The table below lists maximum atomic spin moment and distance to the site's neighbours for 6 point defects in crystals that contain cadmium, all calculated with PBEsol in GPAW 26.7.0.

| crystal | crystal structure | defect | max. spin moment of an atom (μB) | mean distance to neighbours (Å) |
|---|---|---|---|---|
| CdTe | P3_121 | 16.7% Mn | 4.114 | 2.73 |
| MgCdCl4 | I-4 | In-doped, cell of 30 atoms | 0.240 | 2.61 |
| CdI2 | – | 12.5% S, sheet | 0.334 | 2.59 |
| Cd4SeS3 | P-43m | Fe-doped, cell of 32 atoms | 3.144 | 2.34 |
| Al4CdO7 | C2/c | 12.5% Hg | 0.176 | 2.20 |
| CdH2O2 | – | N-doped, sheet, cell of 35 atoms | 0.207 | 1.03 |

- Of the crystals listed, CdTe with 16.7% Mn has the largest distance to the site's neighbours, 2.73 Å, and N-doped CdH2O2 the smallest, 1.03 Å.
- The distance to the site's neighbours and the maximum atomic spin moment mostly rise together in this table.
- In-doped MgCdCl4 runs against this tendency: its distance to the site's neighbours of 2.61 Å is larger than that of Fe-doped Cd4SeS3 (2.34 Å), yet its maximum atomic spin moment, 0.240 μB, is smaller than the 3.144 μB of Fe-doped Cd4SeS3.